# Point defects in crystals that contain oxygen: maximum gap near the Fermi level and maximum atomic spin moment

To get a feel for how such data can be read, we start from a table of 7 point defects in crystals that contain oxygen. Their maximum gap near the Fermi level and maximum atomic spin moment were calculated with PBEsol in Quantum ESPRESSO.

| crystal | crystal structure | defect | max. gap near the Fermi level (eV) | max. spin moment of an atom (μB) |
|---|---|---|---|---|
| Ta2O5 | Pmmn | 10% N | 0.71 | 0.7 |
| AlGaO3 | R-3 | 8.33% N | 2.71 | 0.6 |
| La2AlGaO6 | I4/m | Zr-doped, cell of 40 atoms | 3.06 | 0.3 |
| MgZn2In2O6 | R3m | 5.56% N | 0.91 | 0.3 |
| In2O3 | Ia-3 | In vacancy (site 2 of 2), cell of 39 atoms | 1.23 | 0.3 |
| SiO2 | P2_1 | Sb-doped, cell of 36 atoms | 3.22 | 0.2 |
| MgSiO3 | Cmcm | Ga-doped, cell of 30 atoms | 4.51 | 0.1 |

If we sort the table by maximum atomic spin moment, Ta2O5 with 10% N comes out on top with 0.7 μB, and Ga-doped MgSiO3 sits at the bottom with 0.1 μB. There is a clear inverse trend between the maximum atomic spin moment and the maximum gap near the Fermi level. On the whole, the crystals with a larger maximum atomic spin moment show a smaller maximum gap near the Fermi level. An exception can be found in AlGaO3 with 8.33% N and MgZn2In2O6 with 5.56% N. With 0.6 μB, AlGaO3 with 8.33% N has a larger maximum atomic spin moment than MgZn2In2O6 with 5.56% N with 0.3 μB, yet its maximum gap near the Fermi level (2.71 eV) is larger than the maximum gap near the Fermi level of MgZn2In2O6 with 5.56% N (0.91 eV).